Each row is one of 9 crystals that contain lutetium. The columns hold formation energy, minimum direct gap and volume per atom. The values come from PBE calculations run in VASP 6.6.1. These calculations do not show whether each crystal can be made. Some of them exist only on paper.

```
crystal     structure  formation energy (eV/atom)  minimum direct gap (eV)  volume per atom (Å³)
LuGa3O6            R3                       -2.24                    2.848                  10.9
LuAlO3            R3m                       -3.20                    3.663                  11.7
LuGaIn2O6          R3                       -2.12                    2.064                  12.5
LuSbO4       P2_12_12                       -2.30                    1.489                  12.9
BaCaLuAsO6   P4_2/mmc                       -2.57                    3.094                  13.1
Lu3GaO6            Cm                       -3.11                    2.978                  13.8
LuYO3          I4/mcm                       -3.30                    2.650                  13.9
LuInO3           C2/m                       -2.56                    2.601                  13.9
Lu3CuTe2S3      P-62m                       -1.07                    1.543                  36.5
```

The minimum direct gaps mostly run against the formation energies. A crystal with a higher formation energy usually has a smaller minimum direct gap. BaCaLuAsO6 and LuYO3 are one exception to this. The formation energy of BaCaLuAsO6 is higher (-2.57 eV/atom against -3.30 eV/atom). Its minimum direct gap is larger (3.094 eV against 2.650 eV). A further case runs against the tendency. For LuGa3O6, the formation energy is -2.24 eV/atom, and for LuInO3 it is -2.56 eV/atom. The minimum direct gap of LuGa3O6 is larger, at 2.848 eV compared to 2.601 eV for LuInO3. The minimum direct gap ranges from 1.489 eV for LuSbO4 to 3.663 eV for LuAlO3.